In this table you will find 10 crystals of space group I-42m. I computed their formation energy and band gap with PBEsol, running VASP.

| crystal | formation energy (eV/atom) | band gap (eV) |
|---|---|---|
| Zr3TiSe8 | -1.044 | 0.206 |
| MgCu2SnSe4 | -0.494 | 0.000 |
| Zr2HfTiS8 | -1.323 | 0.611 |
| LaSn2O6 | -1.929 | 0.000 |
| CaCu2GeSe4 | -0.602 | 0.592 |
| In4GeBi2Te | -0.011 | 0.000 |
| Zn2GaCuTe4 | -0.316 | 0.701 |
| Li2CoSnS4 | -0.699 | 0.252 |
| Mg2AlAgTe4 | -0.553 | 1.659 |
| Si5GeC2 | 0.255 | 0.000 |

Knowing the formation energy of a crystal in this table tells us little about its band gap. The formation energy ranges from -1.929 eV/atom for LaSn2O6 up to 0.255 eV/atom for Si5GeC2. The 3 crystals that contain germanium have a mean formation energy of -0.119 eV/atom, the others one of -0.908 eV/atom.